**Maximum atomic spin moment and volume per atom of crystals of space group Ibam that contain oxygen**

For 9 crystals of space group Ibam that contain oxygen, we calculated the maximum atomic spin moment and volume per atom with PBE+U in VASP 6.6.1, and the results are gathered in the table below.

| crystal | max. spin moment of an atom (μB) | volume per atom (Å³) |
|---|---|---|
| Rb2CrAg3O4 | 2.03 | 20.67 |
| K2Tl3FeO4 | 4.12 | 28.23 |
| Cs2FeO2 | 3.66 | 24.57 |
| Rb2Na3VO4 | 1.84 | 19.20 |
| Cs2Li3FeO4 | 4.13 | 15.59 |
| Cs2Na3CoO4 | 2.93 | 19.43 |
| GdCuO2 | 6.86 | 14.14 |
| Cs2MnCu3O4 | 4.48 | 17.47 |
| MnB3O6 | 4.53 | 9.57 |

Among these crystals, K2Tl3FeO4 has the largest volume per atom, at 28.23 Å³, and MnB3O6 the smallest volume per atom, at 9.57 Å³. There is a general tendency for the volume per atom to be smaller in crystals whose maximum atomic spin moment is larger. Not every pair follows this. Although K2Tl3FeO4 has a larger maximum atomic spin moment than Rb2Na3VO4 (4.12 μB against 1.84 μB), its volume per atom is larger (28.23 Å³ against 19.20 Å³). The maximum atomic spin moment of Cs2MnCu3O4 (4.48 μB) is close to that of MnB3O6 (4.53 μB). Their volume per atom, however, is quite different, 17.47 Å³ for Cs2MnCu3O4 and 9.57 Å³ for MnB3O6. Averaged over the 3 crystals that contain iron, the volume per atom is 22.80 Å³, compared with 16.75 Å³ for the remaining crystals.